# Calculated formation energy and longitudinal speed of sound of crystals that contain niobium

The following table contains formation energy and longitudinal speed of sound for 16 crystals that contain niobium. The values were calculated with MACE 0.3.16 at the MACE-MPA-0 level.

| crystal | structure | formation energy (eV/atom) | longitudinal speed of sound (km/s) |
|---|---|---|---|
| Ta5Nb | R-3m | 0.154 | 4.583 |
| Ta3Nb3Co4Cu2 | I4/mmm | −0.035 | 4.631 |
| Nb6InSn | Pm-3 | −0.102 | 4.871 |
| Nb15Sn | Pm-3m | −0.037 | 4.895 |
| TaNbSiC | Pmm2 | −0.205 | 4.934 |
| Ta5NbC3 | Cm | −0.574 | 5.651 |
| NbMoAs4 | P2/m | −0.409 | 5.867 |
| SrNb2PbO6 | Fm-3m | −2.494 | 5.961 |
| NbNi3 | P6_3/mmc | −0.283 | 6.276 |
| NbCo6Mo | P-6m2 | −0.090 | 6.299 |
| Ta5Nb3N8 | Amm2 | −1.097 | 6.844 |
| ZrHfTa2Nb2N6 | Cm | −1.313 | 6.907 |
| NbAlO4 | Pmn2_1 | −2.771 | 6.944 |
| TaNbN2 | Fdd2 | −1.099 | 7.080 |
| SrLiNb2O6 | Cmmm | −2.732 | 7.322 |
| TiNbAl4 | Amm2 | −0.402 | 7.522 |

The highest formation energy in the table is found for Ta5Nb (0.154 eV/atom), the lowest for NbAlO4 (−2.771 eV/atom). The formation energy is mostly lower where the longitudinal speed of sound is higher. An exception is formed by TiNbAl4 and SrNb2PbO6: the longitudinal speed of sound of TiNbAl4 (7.522 km/s) is higher than that of SrNb2PbO6 (5.961 km/s), yet its formation energy (−0.402 eV/atom) is higher than that of SrNb2PbO6 (−2.494 eV/atom). For NbCo6Mo relative to Ta5NbC3, too, the tendency is not observed. With 6.299 km/s against 5.651 km/s, the longitudinal speed of sound of NbCo6Mo is higher, whereas its formation energy of −0.090 eV/atom is higher than the value of −0.574 eV/atom found for Ta5NbC3. The mean formation energy amounts to −2.666 eV/atom among the 3 crystals that contain oxygen and to −0.422 eV/atom among the rest. A close match in the longitudinal speed of sound is found between ZrHfTa2Nb2N6 and NbAlO4 (6.907 km/s and 6.944 km/s). Their formation energies, −1.313 eV/atom and −2.771 eV/atom, are clearly apart.